**Computed lattice parameter a, Young's modulus, Poisson's ratio and longitudinal speed of sound for crystals of the Cu3Au type that contain platinum**

This table gives calculated lattice parameter a, Young's modulus, Poisson's ratio and longitudinal speed of sound for 10 crystals of the Cu3Au type that contain platinum. The calculations used MACE-MPA-0 and were run in MACE.

```
crystal	a (Å)	Young's modulus (GPa)	Poisson's ratio	longitudinal speed of sound (km/s)
PtIr3	3.878	449	0.30	5.25
VPt3	3.924	303	0.30	4.85
NbPt3	3.998	205	0.35	4.34
Cu3Pt	3.731	153	0.33	4.32
Pd3Pt	3.951	152	0.36	4.24
TaPt3	3.988	187	0.37	4.08
PdPt3	3.961	159	0.38	4.06
ZnPt3	3.927	177	0.35	4.02
GdPt3	4.161	183	0.33	3.98
Au3Pt	4.115	89	0.41	3.28
```

Of the crystals listed, PtIr3 has the highest longitudinal speed of sound, at 5.25 km/s, and Au3Pt has the lowest, at 3.28 km/s. As a rule, though with some exceptions, the Young's modulus is higher for crystals whose longitudinal speed of sound is higher. The tendency does not hold for Pd3Pt and GdPt3: Pd3Pt has the higher longitudinal speed of sound of the two, 4.24 km/s against 3.98 km/s, but its Young's modulus, 152 GPa, is lower than that of GdPt3, 183 GPa.